## Mean nearest-neighbour distance and surface energy in films with (001) faces

This table covers 12 films with (001) faces. For each, it gives the mean nearest-neighbour distance and surface energy. We calculated them with PET-MAD-S 1.6 in UPET.

\begin{tabular}{lrrrr}
\hline
crystal & crystal structure & film & mean nearest-neighbour distance (Å) & surface energy (J/m²) \\
\hline
Cs2Te(001) & Pnma & 5.7 Å & 3.65 & 0.147 \\
Ti3Sn(001) & Cmcm & 7.0 Å & 2.86 & 1.744 \\
Au(001) & bcc & 14.9 Å & 2.82 & 1.224 \\
KSbS2(001) & C2/c & 5.9 Å & 2.60 & 0.159 \\
Cu2As(001) & P4/nmm & 5.9 Å & 2.53 & 0.695 \\
TiSi(001) & Pnma & 7.5 Å & 2.44 & 2.558 \\
RhGe(001) & Pnma & 9.7 Å & 2.43 & 1.603 \\
Fe(001) & fcc & 11.9 Å & 2.35 & 3.627 \\
CoPdSi2(001) & P2\_1 & 9.2 Å & 2.32 & 1.337 \\
TiTa2C3(001) & Immm & 18.8 Å & 2.17 & 3.878 \\
ZrTi2N3(001) & Immm & 13.9 Å & 2.11 & 3.135 \\
TiO2(001) & P4\_2/mnm & 4.4 Å & 1.86 & 2.261 \\
\hline
\end{tabular}

- In this table, the surface energy of TiTa2C3(001) is the highest, at 3.878 J/m². That of Cs2Te(001) is the lowest, at 0.147 J/m².
- The surface energy and the mean nearest-neighbour distance tend to move in opposite directions. A higher surface energy usually goes with a smaller mean nearest-neighbour distance.
- Ti3Sn(001) and Cu2As(001) break the pattern. The surface energy is 1.744 J/m² for Ti3Sn(001) and 0.695 J/m² for Cu2As(001). The mean nearest-neighbour distance is 2.86 Å for Ti3Sn(001) and 2.53 Å for Cu2As(001), so that of Ti3Sn(001) is larger.
- Crystals that contain titanium number 5. On average their surface energy is 2.715 J/m², against 1.256 J/m² for the others.